Results for crystals that contain silicon: volume per atom and Fermi velocity

In VASP 6.6.1, we ran r2SCAN calculations on 15 crystals that contain silicon. The table holds the resulting volume per atom and Fermi velocity.

| crystal | structure | volume per atom (Å³) | mean Fermi velocity (×10⁵ m/s) |
|---|---|---|---|
| V2SiC | R-3m | 11.425 | 2.85 |
| NbAlSiC | R3m | 13.243 | 6.13 |
| PdSi | CsCl type | 14.003 | 9.60 |
| CoWSi | half-Heusler | 14.018 | 2.33 |
| TiPdSi2 | P4/mmm | 14.047 | 4.62 |
| MoSi | Cmmm | 14.227 | 6.89 |
| NiMoSi | half-Heusler | 14.453 | 1.76 |
| TiSi | R-3m | 14.945 | 4.29 |
| Si3C | R-3m | 15.330 | 7.29 |
| PdPtSi | half-Heusler | 15.381 | 6.73 |
| TiNbSiGe | Cmm2 | 15.803 | 4.52 |
| SiGe | rock salt | 17.603 | 14.19 |
| ZnSiP2 | P3m1 | 19.075 | 3.28 |
| GaSi | wurtzite | 21.199 | 9.06 |
| ThSi | CsCl type | 24.065 | 3.77 |

The highest Fermi velocity in the table belongs to SiGe and the lowest Fermi velocity to NiMoSi. The volume per atom does not follow the Fermi velocity in any clear way here.